### A table of crystals that contain tellurium with their band gaps

Calculations with r2SCAN+D4 in VASP 6.6.1 supply the band gaps of 14 crystals that contain tellurium, and these values make up the table below. The geometries were not optimized anew: they had been relaxed beforehand with r2SCAN+D3(BJ). The column of mean atomic masses is derived from the formulas and not from the calculations.

```
crystal           band gap (eV)  mean atomic mass (u)
BiSbTe3 (P2_1/m)          0.500                142.71
Bi2TeSe2 (R-3m)           0.997                140.70
Bi2Sb4Te8Se (Cm)          0.468                133.65
In2Te5 (Cmc2_1)           0.970                123.95
InTeI (P2_1/c)            1.987                123.11
AlIn7Te8 (Cm)             0.711                115.72
In4Te2SeS (Cm)            0.568                103.19
As4Te3 (R-3m)             0.000                 97.50
In2PTe (Imma)             0.000                 97.05
SiTe2 (C2/c)              0.516                 94.43
Ga4TeSe3 (P3m1)           1.015                 80.43
SiTeS (Ima2)              1.300                 62.58
TeSeO6 (C2)               2.745                 37.82
Te2H3C4NO (P-1)           0.000                 30.57
```

A comparison of Bi2TeSe2 and Ga4TeSe3 is instructive. Their band gaps nearly coincide, at 0.997 eV and 1.015 eV, while their mean atomic masses are 140.70 u and 80.43 u. No clear tendency links the band gap with the mean atomic mass in this set of crystals.